Using r2SCAN+rVV10 in VASP 6.6.1, I worked out the effective hole mass, band gap and lattice parameter b for 6 crystals of space group P2/m that contain nitrogen, and these calculated values make up the table below. The mean atomic mass in the table is not a calculated result, as it follows directly from the chemical formula.

```
crystal    hole mass (mₑ)  band gap (eV)  b (Å)  mean atomic mass (u)
YScAlInN4           0.833            1.9   3.24                    41
YAl2InN4            0.596            2.0   3.14                    39
Y6ScInN8            0.491            0.9   3.41                    50
YSc2InN4            0.440            1.2   3.29                    44
Y6ScGaN8            0.419            0.7   3.37                    48
Y6ScAlN8            0.395            0.6   3.36                    45
```

Sorting the crystals by lattice parameter b gives exactly the same order as sorting them by mean atomic mass, with no exceptions.